The data set covers 6 crystals that contain cobalt. For each of them the Fermi velocity, maximum atomic spin moment, density of states near the Fermi level and degree of spin polarisation near the Fermi level were calculated in VASP 6.6.1 with TPSS, and the results are listed in the table. The calculations start from crystal structures that had previously been relaxed with PBEsol.

```json
[
  {"crystal": "CoRu3 (Immm)", "mean Fermi velocity (×10⁵ m/s)": 2.816, "max. spin moment of an atom (μB)": 1.0, "DOS within 0.2 eV of the Fermi level (states/eV per atom)": 1.4, "degree of spin polarisation (%)": 22.0},
  {"crystal": "FeCo (WC type)", "mean Fermi velocity (×10⁵ m/s)": 2.235, "max. spin moment of an atom (μB)": 0.9, "DOS within 0.2 eV of the Fermi level (states/eV per atom)": 1.9, "degree of spin polarisation (%)": 34.5},
  {"crystal": "CoRu (R-3m)", "mean Fermi velocity (×10⁵ m/s)": 4.306, "max. spin moment of an atom (μB)": 1.0, "DOS within 0.2 eV of the Fermi level (states/eV per atom)": 1.3, "degree of spin polarisation (%)": 15.7},
  {"crystal": "CoRh (R-3m)", "mean Fermi velocity (×10⁵ m/s)": 3.711, "max. spin moment of an atom (μB)": 1.8, "DOS within 0.2 eV of the Fermi level (states/eV per atom)": 1.4, "degree of spin polarisation (%)": 28.5},
  {"crystal": "CdCoIrSi (P4mm)", "mean Fermi velocity (×10⁵ m/s)": 5.398, "max. spin moment of an atom (μB)": 0.5, "DOS within 0.2 eV of the Fermi level (states/eV per atom)": 0.4, "degree of spin polarisation (%)": 7.1},
  {"crystal": "CoIr (R-3m)", "mean Fermi velocity (×10⁵ m/s)": 4.164, "max. spin moment of an atom (μB)": 1.4, "DOS within 0.2 eV of the Fermi level (states/eV per atom)": 1.3, "degree of spin polarisation (%)": 9.4}
]
```

The densities of states near the Fermi level and degrees of spin polarisation near the Fermi level in the table broadly rise together, so that a crystal with a higher density of states near the Fermi level usually also has a higher degree of spin polarisation near the Fermi level. Among the crystals listed, the highest density of states near the Fermi level belongs to FeCo (1.9 states/eV per atom) and the lowest density of states near the Fermi level to CdCoIrSi (0.4 states/eV per atom).